The following table summarizes calculated transverse speed of sound and Young's modulus for 10 crystals that contain indium. The calculations employed PBEsol as implemented in VASP.

```
crystal,structure,transverse speed of sound (km/s),Young's modulus (GPa)
AlInB3N5,Cm,5.62,391
Sc4AlInN6,Cmmm,5.40,362
Sc2GaInO6,R-3,3.62,174
Al2InCu3O6,C2/m,3.37,172
Ga4InAs5,I-4m2,2.68,97
ScInCu2O4,P2/m,2.65,107
In3SbAsP,Cm,2.18,66
In6As5N,P31m,2.15,71
AlInSe2,Pmn2_1,2.03,53
AgInTe2,I-42d,1.55,39
```

- In general, the Young's modulus is higher where the transverse speed of sound is higher, although the relation is not strict.
- One departure from the trend concerns Ga4InAs5 and ScInCu2O4: the transverse speed of sound of Ga4InAs5 is higher (2.68 km/s versus 2.65 km/s), yet its Young's modulus (97 GPa) is lower than that of ScInCu2O4 (107 GPa).
- The highest transverse speed of sound in the table, 5.62 km/s, belongs to AlInB3N5, and the lowest, 1.55 km/s, to AgInTe2.
- The mean transverse speed of sound is 4.39 km/s for the 3 crystals that contain nitrogen and 2.58 km/s for all others.